Calculations with PBEsol in VASP give the mean nearest-neighbour distance and density of the 8 crystals that contain mercury listed below.

```
crystal               mean nearest-neighbour distance (Å)  density (g/cm³)
Mg3Cd4HgSe4S4 (P3m1)                               2.5074             4.71
Zr4Ti4Ag3Hg (I4mm)                                 2.8373             7.97
Cd3HgTeSeS2 (Amm2)                                 2.5882             5.98
Cd4HgSe5 (Cm)                                      2.6392             6.11
CdCu4HgSi2Se8 (Pm)                                 2.3685             5.90
HgAs2 (I4_122)                                     2.5400             7.67
Hg8Te3SeS4 (Cmm2)                                  2.7160             8.95
Cd2Hg2TeSe2S (Pm)                                  2.6184             6.73
```

Hg8Te3SeS4 has the highest density in the table, 8.95 g/cm³, and Mg3Cd4HgSe4S4 has the lowest, at 4.71 g/cm³. As a rule, though not without exceptions, a larger mean nearest-neighbour distance goes with a higher density in this table. Cd4HgSe5 and HgAs2 go against the tendency. With 2.6392 Å against 2.5400 Å, the mean nearest-neighbour distance of Cd4HgSe5 is larger, while its density, 6.11 g/cm³, is lower than that of HgAs2, 7.67 g/cm³.